### Results for films that contain oxygen: mean nearest-neighbour distance, ionisation energy, band gap and surface energy

The table lists 6 films that contain oxygen with their mean nearest-neighbour distance, ionisation energy, band gap and surface energy. All values were calculated with RPBE in SIESTA.

```
crystal       crystal structure    film  mean nearest-neighbour distance (Å)  ionisation energy (eV)  band gap (eV)  surface energy (J/m²)
Ta2O5(010)                 Cmmm  13.1 Å                                 1.95                    5.32            0.9                  0.484
In2O3(10-11)               R-3c   6.9 Å                                 2.16                    7.70            1.6                  0.717
TiO2(110)                rutile  13.1 Å                                 1.88                    7.04            2.1                  0.225
GeO2(0001)               P3_221   9.6 Å                                 1.79                    8.05            3.2                  0.450
ZrSiO4(110)            I4_1/amd   4.7 Å                                 1.75                    7.52            3.8                  1.028
SiO2(100)                rutile   8.4 Å                                 1.76                    8.53            4.4                  0.892
```

The mean nearest-neighbour distance reaches its maximum for In2O3(10-11) and its minimum for ZrSiO4(110). The two values are 2.16 Å and 1.75 Å. On the whole, the mean nearest-neighbour distance is smaller where the band gap is larger. This is a tendency, not a law. Not every pair follows this. In2O3(10-11) has a band gap of 1.6 eV, and Ta2O5(010) one of 0.9 eV. The mean nearest-neighbour distance of In2O3(10-11) is larger, however, at 2.16 Å compared with 1.95 Å.